Crystals of space group P31m that contain selenium: bulk modulus, lattice parameter a and Young's modulus

The table below gives bulk modulus, lattice parameter a and Young's modulus for 10 crystals of space group P31m that contain selenium, all calculated with MACE-MPA-0+D3(BJ) using MACE.

```
crystal	bulk modulus (GPa)	a (Å)	Young's modulus (GPa)
Hf3Se5S	36	6.3826	65.5
Al2Ga9InSe3S9	37	6.3159	56.3
AlGa9In2Se3S9	35	6.3690	54.9
Ga9In3TeSe2S9	33	6.4682	51.8
Ga9In3Te2SeS9	32	6.5124	48.7
Al4TeSe2S	31	6.5096	41.2
Al2GaIn9Se12	31	6.8798	40.2
AlGa2In9Se12	31	6.8811	40.1
Ga3In9TeSe9S2	27	6.8613	38.1
Ga3In9Te2Se9S	27	6.9162	35.9
```

On the whole, Young's modulus falls as lattice parameter a rises in this table, with some exceptions. One exception is Hf3Se5S: its lattice parameter a is larger than that of Al2Ga9InSe3S9 (6.3826 Å against 6.3159 Å), yet its Young's modulus is higher (65.5 GPa against 56.3 GPa). Lattice parameter a ranges from 6.3159 Å for Al2Ga9InSe3S9 up to 6.9162 Å for Ga3In9Te2Se9S.